Here we look at 6 point defects in crystals that contain nitrogen. For each one, the table gives the maximum atomic spin moment, maximum gap near the Fermi level and substitution energy as calculated with PBEsol using VASP 6.6.1.

```
crystal    crystal structure                             defect  max. spin moment of an atom (μB)  max. gap near the Fermi level (eV)  substitution energy (eV)
AlN                 wurtzite         Zn-doped, cell of 48 atoms                              0.21                                3.74                     4.644
GaNO4                    I-4         Cd-doped, cell of 24 atoms                              0.11                                3.70                     3.214
BN                         –  Zn-doped, sheet, cell of 32 atoms                              0.15                                3.65                     6.497
Al2GaN3                 P3m1         Cd-doped, cell of 24 atoms                              0.21                                2.01                     3.994
YScAlInN4                 Cm          C-doped, cell of 32 atoms                              0.24                                0.78                     3.803
GaAl3N4                 P3m1         Fe-doped, cell of 32 atoms                              3.73                                0.55                     2.305
```

Next, compare maximum atomic spin moment and maximum gap near the Fermi level. In this table, a larger maximum atomic spin moment usually goes along with a smaller maximum gap near the Fermi level. Not every pair follows it. Compare Zn-doped AlN and Zn-doped BN: the maximum atomic spin moment of Zn-doped AlN is 0.21 μB, that of Zn-doped BN is 0.15 μB, but for the maximum gap near the Fermi level we find 3.74 eV for Zn-doped AlN and 3.65 eV for Zn-doped BN, so the maximum gap near the Fermi level of Zn-doped AlN is larger. Among these crystals, Zn-doped AlN has the largest maximum gap near the Fermi level (3.74 eV). The smallest value, 0.55 eV, is found for Fe-doped GaAl3N4. The defects are neutral, and their energies are for atoms exchanged with the pure elements.